**Table of mean nearest-neighbour distance, work function, density of states near the Fermi level and net spin moment per atom for films with (010) faces**

For 7 films with (010) faces, the mean nearest-neighbour distance, work function, density of states near the Fermi level and net spin moment per atom were calculated with PBEsol using Quantum ESPRESSO 7.5. The results are collected in the following table.

| crystal | crystal structure | film | mean nearest-neighbour distance (Å) | work function (eV) | DOS within 0.2 eV of the Fermi level (states/eV per atom) | net moment per atom (μB) |
|---|---|---|---|---|---|---|
| Fe3Ni(010) | Cmmm | 5.8 Å | 2.406 | 4.940 | 0.898 | 2.21 |
| FeCoNi(010) | Imm2 | 8.8 Å | 2.435 | 4.756 | 1.142 | 1.72 |
| CoNiPt(010) | Imm2 | 8.9 Å | 2.487 | 5.045 | 1.253 | 1.01 |
| SrFeCuO3(010) | Amm2 | 7.9 Å | 1.961 | 3.564 | 0.384 | 0.67 |
| CoPt2Ir(010) | – | 8 Å, Co at the surface | 2.554 | 5.104 | 1.495 | 0.62 |
| FeCoB2(010) | Pmc2_1 | 7.8 Å | 1.907 | 4.766 | 0.764 | 0.47 |
| Ir3Ru3Se2O10(010) | – | 10 Å, Se at the surface | 1.980 | 5.152 | 0.670 | 0.02 |

- The density of states near the Fermi level ranges from 0.384 states/eV per atom for SrFeCuO3(010) to 1.495 states/eV per atom for CoPt2Ir(010).
- Ordering the crystals by density of states near the Fermi level shows that the mean nearest-neighbour distance mostly follows. Those with a higher density of states near the Fermi level usually have a larger mean nearest-neighbour distance.
- The trend does not hold for all pairs. The density of states near the Fermi level of FeCoB2(010) is higher than that of SrFeCuO3(010) (0.764 states/eV per atom against 0.384 states/eV per atom), but its mean nearest-neighbour distance is smaller (1.907 Å against 1.961 Å).
- Separating out the 4 crystals that contain cobalt gives a mean density of states near the Fermi level of 1.163 states/eV per atom for this subset and 0.651 states/eV per atom for the others.